Using vdW-DF-cx calculations run in SIESTA, the volume per atom and minimum direct gap were determined for 16 crystals of space group R3m. The results are shown below.

| crystal | volume per atom (Å³) | minimum direct gap (eV) |
|---|---|---|
| ScAlIn2N4 | 11.4 | 1.51 |
| NaScH2F2 | 11.9 | 3.36 |
| KScH2F2 | 13.7 | 3.49 |
| KBrO3 | 16.4 | 3.00 |
| SrCaNF | 17.0 | 1.93 |
| Zn5SeS4 | 20.1 | 1.75 |
| Al5As4P | 22.9 | 2.07 |
| MgZnSeS | 23.3 | 2.01 |
| Mg2SeS | 25.2 | 2.82 |
| Mg2PCl | 25.8 | 0.29 |
| In5AsP4 | 26.8 | 0.18 |
| Mg2PBr | 27.9 | 0.49 |
| MgCdSe2 | 27.9 | 1.28 |
| MgPbS2 | 28.7 | 1.74 |
| Mg2PI | 30.5 | 1.15 |
| MgCdTe2 | 34.6 | 1.32 |

The two ends of the range in minimum direct gap are marked by KScH2F2, with 3.49 eV, and by In5AsP4, with 0.18 eV. On the whole, the minimum direct gap runs against the volume per atom, with crystals of larger volume per atom mostly showing a smaller minimum direct gap.

A counterexample is provided by Mg2SeS, whose volume per atom of 25.2 Å³ is larger than the 11.4 Å³ of ScAlIn2N4, while its minimum direct gap of 2.82 eV is larger than that of ScAlIn2N4, which is 1.51 eV. MgCdTe2 and In5AsP4 also go against the tendency. Although the volume per atom of MgCdTe2 is larger (34.6 Å³ compared with 26.8 Å³ for In5AsP4), its minimum direct gap of 1.32 eV is larger than the 0.18 eV found for In5AsP4.